### Selected crystals of two elements and their calculated mean nearest-neighbour distance and net spin moment per atom

For 10 crystals of two elements, the mean nearest-neighbour distance and net spin moment per atom given here were obtained from calculations with PBEsol, performed in the unnamed code. Of the quantities listed, the mean atomic mass alone is taken from the formula and not from the calculations.

```
crystal    structure  mean atomic mass (u)  mean nearest-neighbour distance (Å)  net moment per atom (μB)
VO2             Pnma                  27.6                               1.8463                      0.33
MnB             Cmcm                  32.9                               1.9703                      0.81
NiO             R-3m                  37.3                               2.0599                      0.00
MnS        rock salt                  43.5                               2.4783                      2.10
MnFe3         P4/mmm                  55.6                               2.4061                      1.79
Fe3Co2        I4/mmm                  57.1                               2.4251                      2.26
FeCo       CsCl type                  57.4                               2.4267                      2.25
Cr3Se4           P-1                  67.4                               2.4664                      0.00
FePd3         P4/mmm                  93.8                               2.7013                      0.00
HfFe2    cubic Laves                  96.7                               2.5730                      1.00
```

The values given here reveal no systematic dependence of the mean atomic mass on the net spin moment per atom.